# Maximum shift of a host atom and outward shift of the neighbours of tantalum vacancies: calculated values

Calculations with PBE+D3(BJ) in GPAW 26.7.0 gave the maximum shift of a host atom and outward shift of the neighbours of 10 tantalum vacancies, which the table reports.

```
crystal     crystal structure                                               defect  max. shift of a host atom (Å)  mean outward shift of neighbours (Å)
ZrTaS4                   P2/m                         Ta vacancy, cell of 23 atoms                          0.160                                   0.1
TaVSe4                  P-6m2                         Ta vacancy, cell of 23 atoms                          0.092                                   0.0
Ta2Mo2Se7S               P3m1  Ta vacancy (next to 3 S and 3 Se), cell of 35 atoms                          1.852                                   0.6
Ta2ReWS8                 Pmm2           Ta vacancy (site 2 of 2), cell of 23 atoms                          0.079                                  -0.1
TaMoS4                  P-6m2                         Ta vacancy, cell of 23 atoms                          0.069                                   0.0
TaMoSe3S                 P3m1                         Ta vacancy, cell of 23 atoms                          0.081                                   0.0
TaSeS                  P6_3mc                         Ta vacancy, cell of 23 atoms                          0.127                                   0.0
TaWSe4                  P-6m2                         Ta vacancy, cell of 23 atoms                          0.088                                   0.0
TaNbTe4                 P-6m2                         Ta vacancy, cell of 23 atoms                          0.131                                   0.0
TaSnSe4                  P2/m                         Ta vacancy, cell of 23 atoms                          0.705                                   0.2
```

In the table, the maximum shift of a host atom of the Ta vacancy in Ta2Mo2Se7S (1.852 Å) is the largest, and that of the Ta vacancy in TaMoS4 (0.069 Å) the smallest. The maximum shift of a host atom and the outward shift of the neighbours tend to rise together: where the maximum shift of a host atom is larger, the outward shift of the neighbours is mostly larger as well. Compared with the Ta vacancy in TaMoS4, the Ta vacancy in Ta2ReWS8 has a larger maximum shift of a host atom (0.079 Å against 0.069 Å) but an outward shift of the neighbours that is smaller (-0.1 Å against 0.0 Å). This pair runs against the tendency.